# The electron affinity and ionisation energy of films with (100) faces that contain oxygen

For 8 films with (100) faces that contain oxygen, the electron affinity and ionisation energy were calculated with PW91, using VASP 6.6.1. The table collects the results. All calculations start from structures that had been relaxed with PBE.

| crystal | crystal structure | film | electron affinity (eV) | ionisation energy (eV) |
|---|---|---|---|---|
| SiGeO4(100) | Cmmm | 6.1 Å | 5.18 | 8.249 |
| Ga2O3(100) | C2/m | 6.1 Å | 5.08 | 7.128 |
| CdSO4(100) | Pmn2_1 | 13.2 Å | 4.91 | 7.701 |
| LaTi2TaO8(100) | I-4m2 | 3.5 Å | 4.15 | 6.947 |
| In3Cu5O4(100) | P2 | 4.5 Å | 3.87 | 4.324 |
| HfNbO4(100) | Pmmn | 7.1 Å | 3.22 | 3.322 |
| HfO2(100) | Pca2_1 | 10.6 Å | 2.98 | 7.096 |
| LaAlO3(100) | I4/mcm | 10.8 Å | 2.45 | 6.206 |

The ionisation energy and the electron affinity tend to rise together: a higher ionisation energy usually comes with a larger electron affinity. HfO2(100) and In3Cu5O4(100) go against the tendency. With 7.096 eV against 4.324 eV, the ionisation energy of HfO2(100) is higher, while its electron affinity, 2.98 eV, is smaller than that of In3Cu5O4(100), 3.87 eV. LaAlO3(100) and HfNbO4(100) also break the trend. The ionisation energy of LaAlO3(100) is higher (6.206 eV vs. 3.322 eV), but its electron affinity is smaller (2.45 eV vs. 3.22 eV).